For 8 films that contain lead, mean nearest-neighbour distance and surface energy were calculated with SevenNet at the SevenNet-l3i5 level, and the results are collected below.

| crystal | crystal structure | film | mean nearest-neighbour distance (Å) | surface energy (J/m²) |
|---|---|---|---|---|
| PbAs2O6(11-20) | P-31m | 10.0 Å | 1.8876 | 0.574 |
| Ba2PbO4(001) | I4/mmm | 19.9 Å | 2.3318 | 0.504 |
| Pb3O4(100) | Pbam | 6.8 Å | 2.2445 | 0.236 |
| PbSe(110) | rock salt | 8.7 Å | 2.8849 | 0.228 |
| SnPbSe2(11-20) | R-3m | 13.0 Å | 2.8470 | 0.222 |
| Pb4SeS3(11-20) | R-3m | 4.3 Å | 2.7471 | 0.159 |
| K2PbPCl(100) | Cmmm | 9.8 Å | 3.0384 | 0.126 |
| Sn4PbSe5(110) | I4/mmm | 12.0 Å | 2.7951 | 0.100 |

- With some exceptions, the crystals whose mean nearest-neighbour distance is larger show a lower surface energy.
- Against this trend, PbSe(110) has a larger mean nearest-neighbour distance than Pb4SeS3(11-20) (2.8849 Å and 2.7471 Å), but its surface energy of 0.228 J/m² is higher than the 0.159 J/m² of Pb4SeS3(11-20).
- Among these crystals, PbAs2O6(11-20) has the highest surface energy (0.574 J/m²) and Sn4PbSe5(110) the lowest (0.100 J/m²).
- Of the crystals listed, 3 contain oxygen. Their mean surface energy is 0.438 J/m², while the remaining ones average 0.167 J/m².